**Exercise: shear modulus, effective electron mass and Poisson's ratio of crystals of space group I-4 that contain nitrogen**

This exercise uses calculated data for 8 crystals of space group I-4 that contain nitrogen. The table gives shear modulus, effective electron mass and Poisson's ratio, obtained with PBEsol in the unnamed code.

| crystal | shear modulus (GPa) | electron mass (mₑ) | Poisson's ratio |
|---|---|---|---|
| Ge5SnN8 | 83.08 | 0.18 | 0.2862 |
| Cd2SiGeN4 | 80.30 | 0.21 | 0.2997 |
| ZnBeGe2N4 | 117.49 | 0.25 | 0.2442 |
| Sr2SiGeN4 | 65.89 | 0.32 | 0.2783 |
| Ca2SiGeN4 | 65.47 | 0.35 | 0.2859 |
| Mg2SiGeN4 | 86.67 | 0.35 | 0.2785 |
| ZrHf5N8 | 22.85 | 0.56 | 0.4189 |
| Ba2SiGeN4 | 50.55 | 1.29 | 0.3216 |

A tendency appears when we sort by the shear modulus. As the shear modulus becomes higher, the effective electron mass mostly becomes smaller. An exception to the trend: ZnBeGe2N4 has a higher shear modulus than Ge5SnN8 (117.49 GPa against 83.08 GPa), but a larger effective electron mass (0.25 mₑ against 0.18 mₑ). For Ba2SiGeN4 the effective electron mass is 1.29 mₑ, the largest value in the table. For Ge5SnN8 it is 0.18 mₑ, the smallest value.